For 7 films that contain calcium, the mean nearest-neighbour distance, ionisation energy and surface energy were calculated with PBEsol using the unnamed code and are given below.

```
crystal	crystal structure	film	mean nearest-neighbour distance (Å)	ionisation energy (eV)	surface energy (J/m²)
SrCaSb(100)	I4/mmm	9.7 Å	3.22	2.6	0.677
CaSb2(100)	Cmcm	4.6 Å	2.96	3.9	0.660
CaCdGeP2(11-20)	P6_3mc	5.9 Å	2.48	4.7	0.726
Ca3CdO4(110)	P4/mmm	7.1 Å	2.33	4.2	0.706
CaZnO2(11-20)	R-3m	8.0 Å	2.13	4.0	1.332
Ca2Ti2MnO8(110)	C2/m	15.6 Å	1.93	5.4	0.962
CaLi2SiO4(100)	I-42m	12.6 Å	1.79	6.9	1.070
```

In most cases, the ionisation energy is lower where the mean nearest-neighbour distance is larger. An exception is formed by CaCdGeP2(11-20) and CaZnO2(11-20): CaCdGeP2(11-20) has the larger mean nearest-neighbour distance (2.48 Å against 2.13 Å), yet its ionisation energy is higher (4.7 eV against 4.0 eV). For the 4 crystals that contain oxygen, the mean ionisation energy amounts to 5.1 eV. For all others it is 3.7 eV.